**Calculated mean nearest-neighbour distance and density of crystals of four elements**

This table gives calculated mean nearest-neighbour distance and density for 9 crystals of four elements. The method is vdW-DF-cx, and the program is SIESTA 5.4.2. No calculation enters the mean atomic mass, which is fixed by the formula of each crystal.

| crystal | structure | mean nearest-neighbour distance (Å) | mean atomic mass (u) | density (g/cm³) |
|---|---|---|---|---|
| Hf2SiSnO8 | Pmm2 | 1.805 | 52.6 | 3.3 |
| Zr2HfV2N5 | R-3m | 2.167 | 53.3 | 8.4 |
| ZrMoCN | P3m1 | 2.222 | 53.3 | 7.7 |
| Be2Si2As3P | Pm | 2.248 | 41.2 | 3.7 |
| In4AsPN2 | P-42m | 2.337 | 74.1 | 5.8 |
| Mg2Cd3Hg3S8 | P222 | 2.502 | 77.8 | 5.2 |
| TaV3Si3Ge | Pm | 2.542 | 61.3 | 7.2 |
| La2Al6AgAu | P4mm | 2.692 | 74.5 | 5.9 |
| GaCuI2Br2 | C2/m | 2.711 | 91.1 | 5.4 |

The largest mean nearest-neighbour distance belongs to GaCuI2Br2 (2.711 Å), the smallest mean nearest-neighbour distance to Hf2SiSnO8 (1.805 Å). The mean nearest-neighbour distance and the mean atomic mass tend to rise together: a larger mean nearest-neighbour distance usually comes with a higher mean atomic mass. Compare Be2Si2As3P with Zr2HfV2N5: a larger mean nearest-neighbour distance for Be2Si2As3P (2.248 Å against 2.167 Å) comes with a lower mean atomic mass (41.2 u against 53.3 u).